The values in this table are formation energy, density and band gap for 12 crystals of space group Imm2, calculated in VASP 6.6.1 at the TPSS level.

| crystal | formation energy (eV/atom) | density (g/cm³) | band gap (eV) |
|---|---|---|---|
| GePb5C4 | 1.2547 | 8.825 | 0.000 |
| Hg3Te2Se | −0.1405 | 7.483 | 0.000 |
| Ge3C | 0.4062 | 5.415 | 0.000 |
| Si2Ge2PbC | 0.4112 | 5.339 | 0.000 |
| In3As2P | −0.2027 | 5.144 | 0.000 |
| Si5GeC4 | −0.0643 | 3.643 | 0.000 |
| Al3As2P | −0.5407 | 3.242 | 1.513 |
| Al3SbP2 | −0.4324 | 3.136 | 0.756 |
| Al3AsP2 | −0.5934 | 2.804 | 1.544 |
| SiGeO4 | −2.1703 | 2.354 | 3.901 |
| SiCO4 | −1.7499 | 2.287 | 5.844 |
| TiSiO4 | −2.9260 | 1.800 | 3.860 |

If you compare densities and formation energies, the crystals with the higher densities mostly also have the higher formation energies. An example that does not fit is Hg3Te2Se against Si2Ge2PbC: 7.483 g/cm³ against 5.339 g/cm³ in density, but −0.1405 eV/atom against 0.4112 eV/atom in formation energy, so the formation energy of Hg3Te2Se is lower.